# Table of density and mean nearest-neighbour distance for crystals of three elements

Listed below are 17 crystals of three elements with their density and mean nearest-neighbour distance. The values were calculated in MACE at the MACE-MPA-0 level. The mean atomic mass was taken from the formula and was not calculated.

```
crystal    structure  density (g/cm³)  mean atomic mass (u)  mean nearest-neighbour distance (Å)
Si2Sn3Pb3       P3m1              6.4                129.24                                 2.74
BaCd2As2       P-3m1              6.0                102.40                                 2.90
Hf4CN3        I4/mmm             13.5                 96.00                                 2.26
Mo6As5P        P-62m              8.7                 81.77                                 2.50
BaBiO3          C2/m              7.6                 78.86                                 2.30
TiTa3Si8        C222              7.8                 67.95                                 2.57
Na2Hf3Cl8        R3m              4.6                 66.54                                 2.65
Mg6AgAu       P4/mmm              4.7                 56.33                                 3.01
Y2ReO5          P4/n              7.0                 55.50                                 2.06
CrPbO4          Cmmm              7.3                 53.87                                 1.99
Mg2TeS        P4/mmm              3.9                 52.07                                 2.81
Sc5In2N7      I4/mmm              5.5                 39.46                                 2.25
CoNiC2          Amm2              7.5                 35.41                                 1.69
Sc2Zn2O5    P6_3/mmc              4.4                 33.41                                 2.01
Ge2SiN4           Cc              4.9                 32.77                                 1.80
ScFeO3           R3c              4.4                 29.76                                 2.01
Ti3VO8          Cmmm              4.2                 26.88                                 1.96
```

Where the mean atomic mass was higher, the mean nearest-neighbour distance was usually larger too. Hf4CN3 and Mg2TeS went against this. With a mean atomic mass of 96.00 u, Hf4CN3 exceeded Mg2TeS, at 52.07 u, yet the mean nearest-neighbour distance of Hf4CN3 was 2.26 Å and thus smaller than the 2.81 Å of Mg2TeS. Another exception concerned Mo6As5P and Mg6AgAu. Although Mo6As5P had the higher mean atomic mass, at 81.77 u against 56.33 u, its mean nearest-neighbour distance was smaller, at 2.50 Å against 3.01 Å for Mg6AgAu. No crystal in the table had a mean nearest-neighbour distance above that of Mg6AgAu, which was 3.01 Å, or below that of CoNiC2, which was 1.69 Å.